Here are 7 point defects in crystals that contain tellurium with their distance to the site's neighbours, change in volume per atom and density of states near the Fermi level, all calculated with r2SCAN in the unnamed plane-wave code.

| crystal | crystal structure | defect | mean distance to neighbours (Å) | change in volume (%) | DOS within 0.4 eV of the Fermi level (states/eV per atom) |
|---|---|---|---|---|---|
| In4Te3 | R-3m | 16.7% Cl | 3.2523 | 2.048 | 0.339 |
| PdTe2 | CdI2 type | Pt-doped, cell of 27 atoms | 2.6988 | 0.340 | 0.431 |
| Ag2HgSnTe2Se2 | Fmm2 | In-doped, cell of 32 atoms | 2.7055 | −0.436 | 0.238 |
| ZrTe | WC type | Ta-doped, cell of 36 atoms | 2.8765 | −0.708 | 0.320 |
| GaTe | rock salt | Se-doped, cell of 32 atoms | 2.8342 | −1.147 | 0.370 |
| Hf5Te4 | I4/m | S-doped, cell of 27 atoms | 2.6965 | −1.589 | 0.541 |
| CsTe2O6 | R-3m | Se-doped, cell of 36 atoms | 2.0215 | −2.483 | 0.007 |

On the whole, the distance to the site's neighbours rises with the change in volume per atom: where the change in volume per atom is larger, the distance to the site's neighbours tends to be larger too. Against this tendency, Pt-doped PdTe2 has a larger change in volume per atom than Ta-doped ZrTe (0.340 % against −0.708 %) and yet a smaller distance to the site's neighbours (2.6988 Å against 2.8765 Å). Se-doped CsTe2O6 has the smallest distance to the site's neighbours, 2.0215 Å, and In4Te3 with 16.7% Cl the largest, 3.2523 Å.